Each row of the table is one of 12 zinc-doped crystals. The columns give the substitution energy, maximum gap near the Fermi level and maximum atomic spin moment from r2SCAN calculations. VASP 6.6.1 was used for all of them.

| crystal | crystal structure | defect | substitution energy (eV) | max. gap near the Fermi level (eV) | max. spin moment of an atom (μB) |
|---|---|---|---|---|---|
| YAlN2 | R-3m | Zn-doped, cell of 28 atoms | 4.10 | 1.499 | 0.090 |
| P | – | Zn-doped, sheet, cell of 32 atoms | 1.15 | 1.545 | 0.093 |
| AlGa3O6 | R3 | Zn-doped, cell of 40 atoms | 3.17 | 3.930 | 0.108 |
| In2Si2O7 | C2/m | Zn-doped, cell of 33 atoms | 3.15 | 3.574 | 0.134 |
| MgAl2O4 | spinel | Zn-doped, cell of 56 atoms | 6.47 | 5.328 | 0.143 |
| Ga3InSe4 | – | Zn-doped, sheet, cell of 32 atoms | 0.76 | 1.445 | 0.144 |
| MgGa2O4 | Imma | Zn-doped, cell of 56 atoms | 3.39 | 3.271 | 0.149 |
| YGa2N3 | P3m1 | Zn-doped, cell of 24 atoms | 2.35 | 1.401 | 0.167 |
| Al2O3 | Pbcn | Zn-doped, cell of 40 atoms | 6.20 | 5.823 | 0.197 |
| LiCl | rock salt | Zn-doped, cell of 54 atoms | 4.20 | 3.972 | 0.426 |
| Ge3N4 | P6_3/m | Zn-doped, cell of 42 atoms | 3.41 | 1.705 | 0.527 |
| MnS | I-4m2 | Zn-doped, cell of 32 atoms | 0.42 | 2.161 | 4.297 |

Zn-doped Al2O3 has the largest maximum gap near the Fermi level here, 5.823 eV. Zn-doped YGa2N3 has the smallest, 1.401 eV. Crystals with a higher substitution energy mostly have a larger maximum gap near the Fermi level as well. This is a tendency, not a strict rule. One exception is Zn-doped YAlN2 against Zn-doped In2Si2O7. Zn-doped YAlN2 has the higher substitution energy (4.10 eV against 3.15 eV). Yet its maximum gap near the Fermi level is smaller: 1.499 eV against 3.574 eV.

We treat only neutral defects. The energies assume atoms come from or go to the pure elements.